For this report, 17 point defects in crystals that contain zinc were studied. Their defect formation energy and gap between filled and empty levels, as calculated with PBEsol in GPAW 26.7.0, are shown in the table.

| crystal | crystal structure | defect | defect formation energy (eV) | gap between filled and empty levels (eV) |
|---|---|---|---|---|
| MgZn2O3 | I-4m2 | Mg-on-Zn antisite, −2.4% biaxial strain in the (001) plane, cell of 30 atoms | -2.35 | 1.53 |
| Mg3ZnSe4 | R-3m | Mg-on-Zn antisite, cell of 32 atoms | -1.77 | 0.87 |
| MgZn3HgS5 | R3m | Mg-on-Zn antisite (site 2 of 3), cell of 30 atoms | -1.24 | 1.06 |
| Zn2CdO3 | Cm | Zn-on-Cd antisite (site 2 of 2), cell of 36 atoms | -0.87 | 0.22 |
| Zn2BeCd3S6 | P3m1 | Zn-on-Cd antisite (site 2 of 3), cell of 36 atoms | -0.51 | 1.39 |
| Zn2Cd2SeS3 | P3m1 | S-on-Se antisite, cell of 32 atoms | -0.30 | 0.87 |
| Zn3HgS4 | P3m1 | Hg-on-Zn antisite (site 1 of 6), cell of 48 atoms | 1.24 | 0.70 |
| Mg2Zn2CdO5 | R3m | Zn interstitial, cell of 31 atoms | 1.62 | 0.00 |
| ZnHg4Se5 | R3m | Se vacancy (site 2 of 5), cell of 29 atoms | 1.65 | 0.00 |
| MgZn2Te3 | P3m1 | Zn vacancy (site 1 of 2), cell of 23 atoms | 2.42 | 0.00 |
| ZnCd6S7 | R3 | S vacancy (site 1 of 3), cell of 27 atoms | 2.69 | 1.76 |
| ZnGeP2 | I-42d | Zn vacancy, cell of 31 atoms | 2.90 | 0.00 |
| MgZnTe2 | P3m1 | Te vacancy (next to 3 Mg and 1 Zn), cell of 35 atoms | 2.90 | 1.14 |
| Zn2SeS | Cm | Zn vacancy (site 2 of 6), cell of 23 atoms | 3.07 | 0.00 |
| ZnS | P4_2/mnm | S vacancy, cell of 31 atoms | 3.49 | 2.27 |
| MgZnCd2S4 | P3m1 | Zn vacancy, cell of 31 atoms | 4.05 | 0.00 |
| Mg4ZnO5 | C2/m | O vacancy (next to 4 Mg and 2 Zn), cell of 29 atoms | 5.53 | 2.81 |

Of the crystals in the table, the O vacancy in Mg4ZnO5 has the highest defect formation energy, at 5.53 eV, and the Mg-on-Zn antisite in MgZn2O3 has the lowest defect formation energy, at -2.35 eV. In this table, there is no clear relation between the gap between filled and empty levels and the defect formation energy.

The energies of the defects are for the neutral case, where atoms are exchanged with the pure elements.